### Computed density of states near the Fermi level, mean nearest-neighbour distance and density for crystals that contain platinum

The table holds 13 crystals that contain platinum. It lists their density of states near the Fermi level, mean nearest-neighbour distance and density. GPAW 26.7.0 was used to compute these with PBEsol. The mean atomic mass is not a calculated result. It follows from the formula.

<table>
<tr><th>crystal</th><th>structure</th><th>DOS within 0.2 eV of the Fermi level (states/eV per atom)</th><th>mean nearest-neighbour distance (Å)</th><th>mean atomic mass (u)</th><th>density (g/cm³)</th></tr>
<tr><td>LuPtBi</td><td>half-Heusler</td><td>0.1</td><td>2.8484</td><td>193.0</td><td>13.5</td></tr>
<tr><td>PdPt2IrSi4</td><td>Pm</td><td>0.2</td><td>2.4152</td><td>100.1</td><td>11.4</td></tr>
<tr><td>Al4Ni3Pt</td><td>Pm</td><td>0.3</td><td>2.4310</td><td>59.9</td><td>7.8</td></tr>
<tr><td>Al3Ni2Pt</td><td>Cmmm</td><td>0.4</td><td>2.5036</td><td>65.6</td><td>8.6</td></tr>
<tr><td>PtSi</td><td>I-4m2</td><td>0.5</td><td>2.4721</td><td>111.6</td><td>12.0</td></tr>
<tr><td>Al4CoPt</td><td>P4/mmm</td><td>0.5</td><td>2.4789</td><td>60.3</td><td>6.2</td></tr>
<tr><td>BaZnGaPt</td><td>R3m</td><td>0.5</td><td>2.7398</td><td>116.9</td><td>8.1</td></tr>
<tr><td>ScTaZnPt</td><td>P4mm</td><td>0.7</td><td>2.7705</td><td>121.6</td><td>12.1</td></tr>
<tr><td>HfTaZnPt</td><td>P4mm</td><td>0.9</td><td>2.7912</td><td>155.0</td><td>15.3</td></tr>
<tr><td>Cu3Pt2</td><td>P-3m1</td><td>0.9</td><td>2.4680</td><td>116.2</td><td>13.0</td></tr>
<tr><td>FeNiPt2</td><td>P2/m</td><td>0.9</td><td>2.6237</td><td>126.2</td><td>15.7</td></tr>
<tr><td>VPt</td><td>Pmma</td><td>1.0</td><td>2.6552</td><td>123.0</td><td>14.8</td></tr>
<tr><td>Zr2NiPt</td><td>P4/mmm</td><td>1.1</td><td>2.7888</td><td>109.1</td><td>10.6</td></tr>
</table>

The density mostly grows with the mean atomic mass. A few crystals may break this pattern. BaZnGaPt and PdPt2IrSi4 go against this tendency. BaZnGaPt has the higher mean atomic mass, 116.9 u against 100.1 u. Yet its density is lower, 8.1 g/cm³ against 11.4 g/cm³. Compare BaZnGaPt with PdPt2IrSi4. Each atom of BaZnGaPt occupies 24.0 Å³. Each atom of PdPt2IrSi4 occupies 14.6 Å³. This difference more than makes up for the heavier atoms of BaZnGaPt. It is the reason BaZnGaPt is less dense. The density ranges from 6.2 g/cm³ to 15.7 g/cm³. The low end is Al4CoPt. The high end is FeNiPt2.